The table below lists work function and density of states near the Fermi level for 11 sheets that contain selenium. All values were calculated with PBEsol in GPAW. Geometry relaxation was done with a different method, PBE+D3(BJ), before these calculations.

```
crystal	form	work function (eV)	DOS within 0.2 eV of the Fermi level (states/eV per atom)
NbSe2	4 layers	5.60	0.875
TaSe2	2 layers	5.48	0.789
TaNbSe2S2	single layer	5.77	0.712
TaMoSe4	2 layers	5.50	0.585
TaWSe4	single layer	5.31	0.536
VSnSe4	2 layers	5.37	0.476
HfVSe4	single layer	5.36	0.472
TiSe2	2 layers	5.41	0.284
ZrTeSe	parallel, Se over Te	4.99	0.258
TiSnSe2S2	2 layers	5.90	0.244
TiSnSe4	2 layers	5.78	0.229
```

The density of states near the Fermi level does not follow the work function in any clear way in this set. The density of states near the Fermi level ranges from 0.229 states/eV per atom for TiSnSe4 to 0.875 states/eV per atom for NbSe2.